**Table of elastic constant C12, Debye temperature, density of states near the Fermi level and elastic constant C44 for crystals of two elements**

Ran 6 crystals of two elements in VASP with SOGGA. The table lists the resulting elastic constant C12, Debye temperature, density of states near the Fermi level and elastic constant C44.

```
crystal,structure,C12 (GPa),elastic Debye temperature (K),DOS within 0.2 eV of the Fermi level (states/eV per atom),C44 (GPa)
ZrSe,NiAs type,92,420.44,0.34,153.58
HfSe,NiAs type,94,362.22,0.29,157.47
MnSe,NiAs type,32,291.14,0.80,45.63
NiSe,NiAs type,136,284.78,0.59,27.34
Nb3W,Fm-3m,165,284.20,1.05,40.47
PtPb2,fluorite,68,129.52,0.48,11.40
```

The Debye temperature of ZrSe is the highest here, 420.44 K. That of PtPb2 is the lowest, 129.52 K. Trend: higher elastic constant C44, higher Debye temperature. It holds for most rows, not all. One case that does not fit: HfSe against ZrSe. The elastic constant C44 of HfSe is higher (157.47 GPa against 153.58 GPa). Its Debye temperature is lower (362.22 K against 420.44 K).